### Results for crystals that contain lanthanum: volume per atom and band gap

This table contains volume per atom and band gap of 7 crystals that contain lanthanum. The values come from r2SCAN+rVV10 calculations run in VASP. Mean atomic masses are derived from the formulas, not from the calculations.

| crystal | structure | volume per atom (Å³) | mean atomic mass (u) | band gap (eV) |
|---|---|---|---|---|
| LaIn | CsCl type | 30.6 | 126.9 | 0.0 |
| LaCd | CsCl type | 29.9 | 125.7 | 0.0 |
| La4MgP4O | P-43m | 24.5 | 72.0 | 0.5 |
| LaNi2Ge2 | I4/mmm | 17.2 | 80.3 | 0.0 |
| LaLuO3 | P6_3/mmc | 16.1 | 72.4 | 3.6 |
| LaLuO3 | P3m1 | 14.3 | 72.4 | 4.6 |
| LaAlO3 | Imma | 10.8 | 42.8 | 4.2 |

Crystals with a larger band gap tend to have a smaller volume per atom. Compared with LaNi2Ge2, La4MgP4O has a larger band gap (0.5 eV against 0.0 eV) but a larger volume per atom (24.5 Å³ against 17.2 Å³), contrary to the tendency. The 4 crystals that contain oxygen have a mean band gap of 3.2 eV. For the others the mean is 0.0 eV.